# Band gaps across crystals that contain indium

For 6 crystals that contain indium, the band gaps were calculated with LDA, using FLEUR MaX-R8.1. The results are collected in the table that follows. The atomic positions and cell shapes come from a prior relaxation at the PBE level. Unlike the other columns, the mean atomic mass was not calculated but derived from each formula.

| crystal | structure | band gap (eV) | mean atomic mass (u) |
|---|---|---|---|
| In4Pd | Ccce | 0.0 | 113.1 |
| InTlCu2Se2S2 | C2 | 0.0 | 83.5 |
| Y2Hf2InN5 | R-3m | 0.6 | 72.0 |
| GaInAsN | Pmm2 | 0.0 | 68.4 |
| GaInN2 | P3m1 | 0.2 | 53.1 |
| Sc3InN4 | P2_1/m | 0.8 | 38.2 |

Crystals with a higher mean atomic mass tend, on the whole, to have a smaller band gap. One departure from the rule concerns Y2Hf2InN5 and GaInAsN. Although Y2Hf2InN5 has the higher mean atomic mass (72.0 u, compared with 68.4 u), its band gap of 0.6 eV is larger than the 0.0 eV of GaInAsN.